This table gives calculated values of the maximum atomic spin moment and maximum gap near the Fermi level for 9 point defects in crystals that contain aluminium. All values come from PBE+D3(BJ) calculations run in GPAW. For the structure relaxation, PBE was used, which is not the method behind the values shown here.

```
crystal    crystal structure                                            defect  max. spin moment of an atom (μB)  max. gap near the Fermi level (eV)
Al5GaAsP5               Pmm2  P-on-Al antisite (next to 4 P), cell of 24 atoms                             0.000                                0.50
Al8AsP7                 Pmm2  P-on-Al antisite (site 1 of 6), cell of 32 atoms                             0.000                                0.62
Al2SeS                     –                 Br-doped, sheet, cell of 36 atoms                             0.014                                1.85
ZnAl6SnN8                 Pm         N vacancy (site 4 of 6), cell of 31 atoms                             0.105                                2.00
AlGaO3                  C2/m                                            25% Zn                             0.129                                2.76
AlGa5N6                 P31m                 Al interstitial, cell of 37 atoms                             0.136                                1.06
Al5GaN6                   Cm                                           8.33% C                             0.172                                2.88
GaAlN2                  P3m1                      Ga vacancy, cell of 35 atoms                             0.228                                1.99
AlInO3              P6_3/mmc                      Al vacancy, cell of 29 atoms                             0.342                                2.15
```

- The maximum gap near the Fermi level ranges from 0.50 eV for the P-on-Al antisite in Al5GaAsP5 to 2.88 eV for Al5GaN6 with 8.33% C.
- If you compare the maximum gap near the Fermi level and the maximum atomic spin moment column, you will see that a larger maximum gap near the Fermi level mostly goes with a larger maximum atomic spin moment.
- Not every pair fits. Take AlGaO3 with 25% Zn (maximum gap near the Fermi level 2.76 eV, maximum atomic spin moment 0.129 μB) and the Ga vacancy in GaAlN2 (maximum gap near the Fermi level 1.99 eV, maximum atomic spin moment 0.228 μB): AlGaO3 with 25% Zn has the larger maximum gap near the Fermi level, yet its maximum atomic spin moment is smaller.